Table of maximum zone-centre phonon frequency without LO shift and elastic constant C33 for crystals that contain indium

Listed are 12 crystals that contain indium with their maximum zone-centre phonon frequency without LO shift and elastic constant C33, as calculated by PET-OMAD-S+D3(BJ) in UPET 0.3.1.

| crystal | structure | max. phonon at Γ, no LO shift (cm⁻¹) | C33 (GPa) |
|---|---|---|---|
| Al2Ga5InS8 | P3m1 | 450.8 | 53.74 |
| InCd2AgSe4 | I-42m | 212.8 | 64.93 |
| In4GeP2Te | I-42m | 309.6 | 75.19 |
| YInB2N4 | R3m | 840.3 | 90.79 |
| In5SbP4 | R3m | 334.6 | 115.13 |
| Ga3In2P5 | R3m | 378.4 | 150.58 |
| Al4InP5 | R3m | 474.6 | 156.33 |
| YInN2 | R-3m | 565.2 | 285.67 |
| ScInN2 | R-3m | 591.1 | 358.11 |
| Sc2GaIn2N5 | R3m | 639.1 | 367.32 |
| Y2Al2In3N7 | R3m | 652.0 | 378.01 |
| YAl2InN4 | R3m | 704.1 | 462.45 |

A general tendency is seen: as the elastic constant C33 becomes higher, the maximum zone-centre phonon frequency without LO shift mostly becomes higher too. The tendency does not hold for YInN2 compared with YInB2N4. With elastic constant C33 values of 285.67 GPa and 90.79 GPa, their maximum zone-centre phonon frequencies without LO shift are 565.2 cm⁻¹ and 840.3 cm⁻¹, so the maximum zone-centre phonon frequency without LO shift of YInN2 is lower. The tendency is also broken by In4GeP2Te and Al2Ga5InS8: the elastic constant C33 is higher for In4GeP2Te (75.19 GPa) than for Al2Ga5InS8 (53.74 GPa), yet the maximum zone-centre phonon frequency without LO shift of In4GeP2Te, 309.6 cm⁻¹, is lower than the 450.8 cm⁻¹ found for Al2Ga5InS8. Values of the elastic constant C33 range from 53.74 GPa for Al2Ga5InS8 to 462.45 GPa for YAl2InN4. The 6 crystals that contain nitrogen have a mean elastic constant C33 of 323.73 GPa, the others one of 102.65 GPa.

Whether each of these crystals can actually be made is not established by such calculations, and some exist only on paper.